We calculated the Fermi velocity and density of states near the Fermi level of 10 crystals that contain oxygen using rSCAN as implemented in VASP. The table below collects the values. The calculations started from structures that had already been relaxed with PBEsol. The column of mean atomic masses derived from the formulas, not from the calculations.

```
crystal           mean Fermi velocity (×10⁵ m/s)  DOS within 0.2 eV of the Fermi level (states/eV per atom)  mean atomic mass (u)
CuScO2 (P4/mmm)                              5.3                                                       0.29                    35
ScNbO2 (R-3m)                                5.9                                                       0.34                    42
InCuO2 (P4mm)                                5.7                                                       0.29                    53
Nb2CO (R-3m)                                 8.0                                                       0.26                    53
AlHgO2 (R-3m)                                3.8                                                       0.35                    65
HfCrNO (R3m)                                 3.0                                                       0.37                    65
HfFeNO (R3m)                                 1.7                                                       0.45                    66
Ag2O (CdI2 type)                             3.8                                                       0.61                    77
NbBiO2 (R-3m)                                3.6                                                       0.75                    83
CsGaTeO (Pmm2)                               9.6                                                       0.17                    87
```

The highest density of states near the Fermi level belonged to NbBiO2 (0.75 states/eV per atom), the lowest to CsGaTeO (0.17 states/eV per atom). Where the density of states near the Fermi level was higher, the Fermi velocity was usually lower. The tendency did not hold for Ag2O and HfCrNO. Although Ag2O had the higher density of states near the Fermi level, 0.61 states/eV per atom against 0.37 states/eV per atom, its Fermi velocity was higher (3.8 ×10⁵ m/s against 3.0 ×10⁵ m/s). The expected order also failed to hold for NbBiO2 and HfFeNO. It was NbBiO2 that had the higher density of states near the Fermi level, 0.75 states/eV per atom against 0.45 states/eV per atom, but the Fermi velocity of NbBiO2 was higher, 3.6 ×10⁵ m/s against 1.7 ×10⁵ m/s for HfFeNO.